Minimum direct gap, electron affinity, effective electron mass and effective hole mass of single layers

This screening covered 7 single layers. Their minimum direct gap, electron affinity, effective electron mass and effective hole mass were computed with PBEsol+D3(BJ) in GPAW and are collected in the table. All calculations start from structures previously relaxed with r2SCAN+D3(BJ).

```
crystal  minimum direct gap (eV)  electron affinity (eV)  electron mass (mₑ)  hole mass (mₑ)
InSe                       1.623                   4.427               0.173             3.9
SnS2                       1.818                   5.225               0.368             0.5
BiBr3                      3.045                   4.255               0.504             2.7
SnSe2                      1.119                   5.259               0.315             0.4
MgZnI4                     2.570                   3.950               0.668             0.5
CdCl2                      4.054                   3.965               1.341             1.0
PbI2                       2.849                   3.623               0.272             1.3
```

In this set, a larger minimum direct gap generally comes with a smaller electron affinity, although the relation is not strict. BiBr3 goes against the trend when set beside MgZnI4. Its minimum direct gap is larger, 3.045 eV against 2.570 eV, while its electron affinity is larger, 4.255 eV against 3.950 eV. The minimum direct gap ranges from 1.119 eV for SnSe2 to 4.054 eV for CdCl2.